Table of maximum zone-centre phonon frequency without LO shift and Debye temperature for crystals of space group Cmmm that contain arsenic

Below are 7 crystals of space group Cmmm that contain arsenic with their maximum zone-centre phonon frequency without LO shift and Debye temperature. The values come from MACE-MPA-0 calculations run in MACE 0.3.16.

```
crystal     max. phonon at Γ, no LO shift (cm⁻¹)  elastic Debye temperature (K)
CsKFe4As4                                  242.1                            269
ZrHfNi8As4                                 278.6                            360
NbAsO4                                     585.1                            508
BiAsO4                                     690.2                            414
InAsO4                                     730.6                            542
ScAsO4                                     747.5                            667
MgAs2O6                                    763.6                            665
```

- The maximum zone-centre phonon frequency without LO shift is highest for MgAs2O6, at 763.6 cm⁻¹, and lowest for CsKFe4As4, at 242.1 cm⁻¹.
- The maximum zone-centre phonon frequency without LO shift mostly follows the Debye temperature. A higher Debye temperature usually comes with a higher maximum zone-centre phonon frequency without LO shift.
- Compare NbAsO4 with BiAsO4. With 508 K against 414 K, NbAsO4 has the higher Debye temperature. Its maximum zone-centre phonon frequency without LO shift, however, is lower, at 585.1 cm⁻¹ against 690.2 cm⁻¹.